Below, 8 crystals of space group P-3m1 are listed together with their elastic constant C12 and minimum optical phonon frequency. All values were obtained from calculations with PBEsol in Quantum ESPRESSO.

```
crystal   C12 (GPa)  min. optical phonon at Γ (cm⁻¹)
CsKBr2        10.67                            53.93
HfNbC2       136.18                            51.78
BaCd2P2       33.83                            68.09
Hf2TaC2N     142.56                           108.65
SrZn2As2      34.18                            61.22
SnPb2S3       30.88                            47.86
KTlBr2        14.77                            40.24
TaNbC2       145.92                            83.08
```

A higher elastic constant C12 is in general accompanied by a higher minimum optical phonon frequency. One departure is seen for HfNbC2, whose elastic constant C12 of 136.18 GPa is higher than the 33.83 GPa of BaCd2P2, while its minimum optical phonon frequency of 51.78 cm⁻¹ is lower than the 68.09 cm⁻¹ of BaCd2P2. Values of minimum optical phonon frequency extend from 40.24 cm⁻¹, calculated for KTlBr2, up to 108.65 cm⁻¹, calculated for Hf2TaC2N.